# A table of point defects in crystals that contain magnesium with their change in volume per atom, substitution energy and distance to the site's neighbours

Let us work through a set of 10 point defects in crystals that contain magnesium. Their change in volume per atom, substitution energy and distance to the site's neighbours were calculated with the unnamed plane-wave code at the PBEsol level and are listed below.

```
crystal      crystal structure                                                                defect  change in volume (%)  substitution energy (eV)  mean distance to neighbours (Å)
Mg2GeO4                 spinel                                            Sn-doped, cell of 56 atoms                  1.51                     0.692                           1.9618
MgO                  rock salt                                            Hf-doped, cell of 54 atoms                  2.78                     4.369                           2.1779
Mg3Zn2O5                I4/mmm                                            Cd-doped, cell of 50 atoms                  1.66                     3.994                           2.2472
MgB2                    P6/mmm                                            Zn-doped, cell of 72 atoms                 −0.28                     1.216                           2.4794
MgCd5Te6                  P3m1                                            Cu-doped, cell of 36 atoms                 −1.99                     1.250                           2.5677
Mg2Si             antifluorite                                            Ag-doped, cell of 48 atoms                 −0.54                     0.548                           2.7473
MgCd2Hg2Te5              I-4m2                                            Bi-doped, cell of 30 atoms                  0.41                     1.242                           2.8145
Mg2GaCuSe4               I-42m                                             I-doped, cell of 40 atoms                  2.32                     1.292                           2.8233
LiMg7                    P-6m2  Zn-doped, +0.5% biaxial strain in the (0001) plane, cell of 24 atoms                 −1.20                     0.083                           3.0976
Mg3Sc               Cu3Au type                                            Cd-doped, cell of 32 atoms                 −0.61                    −0.422                           3.1387
```

Of all the crystals listed, Hf-doped MgO has the highest substitution energy, 4.369 eV, while Cd-doped Mg3Sc has the lowest, −0.422 eV. As a rule, substitution energy and change in volume per atom move together in this table. A higher substitution energy tends to come with a larger change in volume per atom, though not in every case. A departure from this is found for Cu-doped MgCd5Te6 and Sn-doped Mg2GeO4. Although the substitution energy of Cu-doped MgCd5Te6 is higher (1.250 eV versus 0.692 eV), its change in volume per atom is smaller (−1.99 % versus 1.51 %). The 3 crystals that contain oxygen have a mean substitution energy of 3.018 eV. For the others, the mean is 0.744 eV. These are neutral defects, and the energies count atoms as exchanged with the pure elements.